# Computed density, Young's modulus, elastic constant C44 and elastic constant C12 for crystals of space group P6/mmm

Calculated values of the density, Young's modulus, elastic constant C44 and elastic constant C12 are reported here for 8 crystals of space group P6/mmm. All calculations used PBEsol as implemented in VASP 6.6.1.

| crystal | density (g/cm³) | Young's modulus (GPa) | C44 (GPa) | C12 (GPa) |
|---|---|---|---|---|
| YH2Cl | 3.21 | 61.8 | 3 | 33.8 |
| Li2Zn | 2.97 | 49.4 | 11 | 17.0 |
| SrHg2 | 9.72 | 42.2 | 14 | 47.7 |
| Zr | 6.81 | 119.1 | 33 | 78.6 |
| SrAl2 | 3.05 | 64.2 | 40 | 22.3 |
| SrHfCu10 | 8.77 | 123.7 | 45 | 91.6 |
| MgTi3B8 | 4.10 | 528.1 | 219 | 71.9 |
| HfTi3B8 | 6.45 | 590.9 | 269 | 68.3 |

The density ranges from 2.97 g/cm³ for Li2Zn to 9.72 g/cm³ for SrHg2. The table shows a tendency for density and elastic constant C12 to increase together: where the density is higher, the elastic constant C12 is mostly higher. The tendency does not hold for SrHg2 compared with Zr. Although the density of SrHg2 is higher, 9.72 g/cm³ as opposed to 6.81 g/cm³, its elastic constant C12 of 47.7 GPa is lower than the 78.6 GPa of Zr.